## Minimum direct gaps across crystals that contain barium

Below are 8 crystals that contain barium. The minimum direct gaps in the table come from HSE06@PBE calculations run in GPAW 26.7.0. The crystal structures were relaxed with PBEsol beforehand, and these calculations use those geometries. Unlike the other columns, the mean atomic mass comes from the formula, not from the calculations.

| crystal | minimum direct gap (eV) | mean atomic mass (u) |
|---|---|---|
| Ba2PtH6 (Cmce) | 2.5 | 52.9 |
| BaSnP2O8 (C2/m) | 6.0 | 37.2 |
| KBaZrNbO6 (F-43m) | 4.2 | 45.7 |
| BaZrP2O8 (P-3m1) | 6.1 | 34.9 |
| BaSrF4 (P4/nmm) | 9.0 | 50.2 |
| BaICl (P4/nmm) | 4.5 | 99.9 |
| Ba3Sn4PbO12 (Pmm2) | 2.8 | 64.3 |
| Ba2IN (R-3m) | 2.0 | 103.9 |

The extremes of the minimum direct gap are BaSrF4 at 9.0 eV and Ba2IN at 2.0 eV. The minimum direct gap and the mean atomic mass tend to move in opposite directions in this table. BaSrF4 has a larger minimum direct gap than BaSnP2O8 (9.0 eV vs. 6.0 eV), yet the mean atomic mass of BaSrF4 is higher: 50.2 u vs. 37.2 u.